The following table contains calculated values of the minimum direct gap and ionisation energy for 16 films with (100) faces. The calculations were performed in VASP with r2SCAN.

| crystal | crystal structure | film | minimum direct gap (eV) | ionisation energy (eV) |
|---|---|---|---|---|
| CsRbO2(100) | Imm2 | 10.5 Å | 1.40 | 2.0 |
| NaAlGe(100) | P4/nmm | 12.4 Å | 0.21 | 3.4 |
| NaZnSb(100) | P4/nmm | 11.0 Å | 0.21 | 3.7 |
| YSc2InN4(100) | I4/mmm | 9.3 Å | 1.38 | 3.8 |
| CsAg3S2(100) | C2/m | 21.9 Å | 0.75 | 4.1 |
| SiGe5(100) | I-4m2 | 8.0 Å, H-capped | 1.43 | 4.6 |
| GaIn4Sb5(100) | I-4m2 | 7.0 Å | 0.48 | 4.8 |
| Ga5Sb3As2(100) | Imm2 | 8.4 Å | 1.03 | 4.9 |
| AlIn2SbAs2(100) | Imm2 | 6.5 Å | 0.90 | 5.1 |
| Mg2SeS(100) | Pmmn | 3.8 Å | 2.50 | 5.6 |
| Si3Ge(100) | Pmn2_1 | 3.9 Å, H-capped | 3.57 | 5.8 |
| ZnCd2S3(100) | C2 | 18.0 Å | 2.04 | 6.3 |
| HfO2(100) | P4_2/nmc | 3.6 Å | 4.51 | 6.4 |
| Sc2O3(100) | C2/m | 16.9 Å | 4.31 | 6.8 |
| Ga2O3(100) | C2/m | 17.9 Å | 2.88 | 7.3 |
| MgTaNbO6(100) | P-42_1m | 7.1 Å | 3.23 | 8.2 |

The data indicate that ionisation energy and minimum direct gap tend to increase together. A higher ionisation energy is mostly accompanied by a larger minimum direct gap. This does not hold for GaIn4Sb5(100) and CsRbO2(100). The ionisation energy is 4.8 eV for GaIn4Sb5(100) and 2.0 eV for CsRbO2(100), whereas the minimum direct gap is 0.48 eV for GaIn4Sb5(100) and 1.40 eV for CsRbO2(100), so that the minimum direct gap of GaIn4Sb5(100) is smaller. The results for AlIn2SbAs2(100) and SiGe5(100) do not follow the tendency either. AlIn2SbAs2(100) shows the higher ionisation energy of the two (5.1 eV compared with 4.6 eV), whereas its minimum direct gap, at 0.90 eV, is smaller than the value of 1.43 eV obtained for SiGe5(100).